For 8 point defects in crystals that contain boron I computed the outward shift of the neighbours, defect formation energy and maximum shift of a host atom using PET-OMat-S+D3(BJ) as implemented in UPET 0.3.1. The values are collected below.

```
crystal      crystal structure                                                                defect  mean outward shift of neighbours (Å)  defect formation energy (eV)  max. shift of a host atom (Å)
BP                       I-4m2  B vacancy, +1.6% biaxial strain in the (001) plane, cell of 31 atoms                                   0.0                           3.1                           0.05
B6As                      R-3m                                    B-on-As antisite, cell of 28 atoms                                  -0.2                           2.9                           0.26
Al3GaB2N6                   Cm                             N vacancy (site 6 of 6), cell of 35 atoms                                   0.3                           4.6                           0.32
AlBPN                    P-6m2                                           P vacancy, cell of 47 atoms                                  -0.3                           5.3                           0.34
Al3BN4                  Cmc2_1                                           B vacancy, cell of 31 atoms                                   0.3                           8.0                           0.34
BSbO4                      I-4                                          Sb vacancy, cell of 23 atoms                                   0.4                          10.5                           0.70
Al2GaB3P3N3              P-62m                      Al-on-B antisite (site 2 of 2), cell of 36 atoms                                  -0.1                          -0.5                           0.93
Sr2MgB2S6                 C2/m                                          Sr vacancy, cell of 32 atoms                                   0.1                           5.9                           1.04
```

I see the outward shift of the neighbours and the defect formation energy rising together in most cases: a crystal with a larger outward shift of the neighbours usually has a higher defect formation energy. Compare the B vacancy in BP with the P vacancy in AlBPN: the first has the larger outward shift of the neighbours (0.0 Å against -0.3 Å) and still the lower defect formation energy (3.1 eV against 5.3 eV). The 3 crystals that contain phosphorus have a mean defect formation energy of 2.6 eV, the others one of 6.4 eV. All defects here are neutral. Their energies refer to exchanging atoms with the pure elements.